Calculated band gap, ionisation energy and electron affinity of films with (100) faces

The band gap, ionisation energy and electron affinity of 7 films with (100) faces are given below. These values come from calculations with revPBE in GPAW 26.7.0. Before these calculations, all structures had been relaxed with PBEsol.

```
crystal	crystal structure	film	band gap (eV)	ionisation energy (eV)	electron affinity (eV)
SiO2(100)	rutile	6.3 Å	4.719	8.432	3.71
TiO2(100)	P4_2/mnm	9.2 Å	2.374	7.533	5.16
ZrTiO4(100)	C2/m	6.1 Å	3.567	7.492	3.93
AlGaS3(100)	C2/m	22.7 Å	0.946	6.087	5.14
HfO2(100)	–	7 Å, O at the surface	3.634	5.713	2.08
SrBrF(100)	P4/nmm	10.5 Å	4.284	5.695	1.41
Li3Al2GaO6(100)	C2/m	13.0 Å	2.538	4.838	2.30
```

For SiO2(100) the band gap is 4.719 eV, the largest value in the table. For AlGaS3(100) it is 0.946 eV, the smallest value. Compare any two crystals in the table. In most cases, the one with the larger band gap has the smaller electron affinity. An exception to the trend: SiO2(100) has a larger band gap than HfO2(100) (4.719 eV against 3.634 eV), but a larger electron affinity (3.71 eV against 2.08 eV). For ZrTiO4(100) and HfO2(100), the band gap is almost the same, at 3.567 eV and 3.634 eV. The electron affinity is clearly different. It is 3.93 eV for ZrTiO4(100) and 2.08 eV for HfO2(100).